# Table of densities of states near the Fermi level for crystals of space group I4/mmm that contain germanium

The table listed the densities of states near the Fermi level of 9 crystals of space group I4/mmm that contain germanium, calculated with r2SCAN in VASP 6.6.1. Structural relaxation had been carried out earlier with a different method, PBEsol. The mean atomic mass listed for each crystal followed from its formula and was not computed.

| crystal | mean atomic mass (u) | DOS within 0.2 eV of the Fermi level (states/eV per atom) |
|---|---|---|
| CaCo2Ge2 | 60.6 | 0.36 |
| SrCo2Ge2 | 70.1 | 0.36 |
| CaPd2Ge2 | 79.6 | 0.48 |
| BaCo2Ge2 | 80.1 | 0.32 |
| SrCd2Ge2 | 91.5 | 0.38 |
| SrPd2Ge2 | 89.1 | 0.52 |
| WGe2 | 109.7 | 0.22 |
| GdTiGe | 92.6 | 0.36 |
| GdCr2Ge2 | 81.3 | 0.48 |

No crystal in the table exceeded SrPd2Ge2 in density of states near the Fermi level, which came to 0.52 states/eV per atom, and none fell below WGe2, at 0.22 states/eV per atom. Sorting the crystals by density of states near the Fermi level left their values of mean atomic mass without any clear pattern.